# Crystals of two elements: computed maximum zone-centre phonon frequency without LO shift and Poisson's ratio

For 6 crystals of two elements, maximum zone-centre phonon frequency without LO shift and Poisson's ratio were calculated with EAM in LAMMPS. The table sums up what came out.

```
crystal	max. phonon at Γ, no LO shift (cm⁻¹)	Poisson's ratio
Ta3W5 (Pmmm)	211	0.3057
TaMo2 (CdI2 type)	234	0.3152
AgMo3 (P2/m)	256	0.2943
CoPt (Pmma)	258	0.3928
Ni4Pd (C2/m)	279	0.3283
Co9Cu (Amm2)	317	0.3382
```

Sorting by maximum zone-centre phonon frequency without LO shift mostly sorts by Poisson's ratio as well: crystals with a higher maximum zone-centre phonon frequency without LO shift generally show a higher Poisson's ratio. AgMo3 goes against this: its maximum zone-centre phonon frequency without LO shift is higher than that of Ta3W5 (256 cm⁻¹ against 211 cm⁻¹), yet its Poisson's ratio is lower (0.2943 against 0.3057).